Crystals of space group Im-3m: density, effective hole mass and effective electron mass

For 6 crystals of space group Im-3m, the density, effective hole mass and effective electron mass were obtained from PBEsol calculations carried out with VASP 6.6.1, and the results are collected in the following table.

| crystal | density (g/cm³) | hole mass (mₑ) | electron mass (mₑ) |
|---|---|---|---|
| Cs4SnPb3Br12 | 4.6 | 0.1 | 0.17 |
| Cs3RbBr4 | 4.5 | 1.3 | 0.33 |
| K4Br3Cl | 3.0 | 1.0 | 0.34 |
| Cs4Sn3PbCl12 | 3.7 | 0.1 | 0.17 |
| Cs4SnPb3Cl12 | 4.0 | 0.1 | 0.23 |
| K4BrCl3 | 2.6 | 1.1 | 0.37 |

- Among the crystals in the table, Cs4SnPb3Br12 has the highest density, at 4.6 g/cm³, while K4BrCl3 has the lowest, at 2.6 g/cm³.
- A larger effective electron mass is usually accompanied by a lower density in this table.
- An exception is Cs3RbBr4 compared with Cs4Sn3PbCl12. Its effective electron mass is larger: 0.33 mₑ versus 0.17 mₑ. Its density is higher: 4.5 g/cm³ versus 3.7 g/cm³.